Surface energy and work function of films with (010) faces

In this exercise we look at 11 films with (010) faces. Their surface energy and work function were calculated with PBEsol, using GPAW, and are listed in the table.

```
crystal            crystal structure    film  surface energy (J/m²)  work function (eV)
Al2GaInTe3Se(010)               Immm   8.8 Å                  0.334                 4.3
NaO2(010)                       Pnnm   8.3 Å                  0.356                 4.8
CdAuSn8(010)                    C222   5.9 Å                  0.473                 3.9
Al3SbAs2(010)                   Imm2   6.2 Å                  0.815                 4.9
NiAs2(010)                      Pnnm   5.8 Å                  1.250                 4.7
Al6NiPt2Ru3(010)                Cmmm  12.8 Å                  1.951                 4.9
Hf3C2N(010)                     Immm   4.6 Å                  2.051                 2.9
NiPtSi2(010)                  Pmc2_1   5.8 Å                  2.282                 4.8
Al3NiRu2(010)                   Cmmm  18.5 Å                  2.458                 4.8
WMo3(010)                       Cmmm  11.1 Å                  3.200                 4.6
CoNiB(010)                      Ima2   9.8 Å                  3.263                 4.4
```

For these crystals, the work function does not follow the surface energy in any clear way.